Survey of band gaps across crystals of space group Pm that contain oxygen

The table below lists the band gaps of 8 crystals of space group Pm that contain oxygen, calculated with r2SCAN+D3(BJ) in GPAW. The column for mean atomic mass is derived from the chemical formulae rather than from the calculations.

```
crystal     band gap (eV)  mean atomic mass (u)
CuSn5O6               0.0                  62.8
CdSn5O6               0.0                  66.8
ZnCd2SnO4             0.2                  59.1
ZnSnO2                0.3                  54.0
Mg2CdSn5O8            0.3                  55.2
ZnSn5O6               0.7                  62.9
MgSnO2                1.5                  43.8
TaNb2VO10             2.0                  41.3
```

The data suggest an inverse tendency: where the band gap is larger, the mean atomic mass is usually lower. An exception is ZnSn5O6. Its band gap (0.7 eV) is larger than that of ZnCd2SnO4 (0.2 eV), yet its mean atomic mass, 62.9 u, is higher than the 59.1 u of ZnCd2SnO4. The mean band gap is 0.2 eV for the 3 entries that contain cadmium and 0.9 eV for all other entries.